Calculated band gap and effective electron mass for crystals of three elements

I ran AM05 calculations in SIESTA 5.4.2 for 7 crystals of three elements, and the table collects the resulting band gap and effective electron mass. Before these calculations, I had relaxed the crystal structures with LDA. I include the mean atomic mass for reference. It depends only on the formula.

```
crystal  structure  mean atomic mass (u)  band gap (eV)  electron mass (mₑ)
Ga3As2P       P3m1                 65.00          1.069               0.186
ZrHfO4        Pmmn                 55.62          4.109               0.858
MgSiAs2     Pna2_1                 50.56          1.544               0.382
Al3As2P       P3m1                 43.63          1.267               0.323
Li2HfO3       C2/m                 40.06          4.535               0.840
MgSiP2      Pna2_1                 28.58          1.777               0.521
MgSiN2      Pna2_1                 20.10          4.382               0.358
```

Crystals with a larger band gap mostly turn out to have a larger effective electron mass as well. MgSiN2 and MgSiP2 break the pattern. With 4.382 eV, MgSiN2 has the larger band gap (against 1.777 eV for MgSiP2), while its effective electron mass of 0.358 mₑ is smaller than the 0.521 mₑ of MgSiP2. The 3 crystals that contain arsenic have a mean effective electron mass of 0.297 mₑ, the others one of 0.644 mₑ.

Band gaps from AM05 tend to fall below the measured ones.